Computed bulk modulus and volume per atom for crystals of space group P4_2/mmc

Below are 15 crystals of space group P4_2/mmc. The bulk modulus and volume per atom in the table come from MACE-MPA-0 calculations run in MACE.

| crystal | bulk modulus (GPa) | volume per atom (Å³) |
|---|---|---|
| ReW3 | 327 | 16.019 |
| HfCoNiSi2 | 175 | 13.567 |
| VMn2Al | 173 | 12.357 |
| BaSrHfTiO6 | 166 | 13.602 |
| BaSrTiRuO6 | 164 | 12.898 |
| SrTiSnPbO6 | 156 | 13.115 |
| BaSrHfSnO6 | 145 | 14.376 |
| CuO | 132 | 11.189 |
| MnPtAs | 122 | 18.379 |
| PtS | 120 | 19.085 |
| MnPtSn | 113 | 20.551 |
| MnPtBi | 86 | 22.119 |
| CuS | 71 | 18.026 |
| CuSe | 60 | 21.178 |
| RbCuAgBr4 | 16 | 36.221 |

There is a tendency for the bulk modulus to be lower where the volume per atom is larger. ReW3 has a larger volume per atom than CuO (16.019 Å³ vs. 11.189 Å³), yet the bulk modulus of ReW3 is higher: 327 GPa vs. 132 GPa. The 4 crystals that contain copper have a mean bulk modulus of 70 GPa, against 159 GPa for the rest.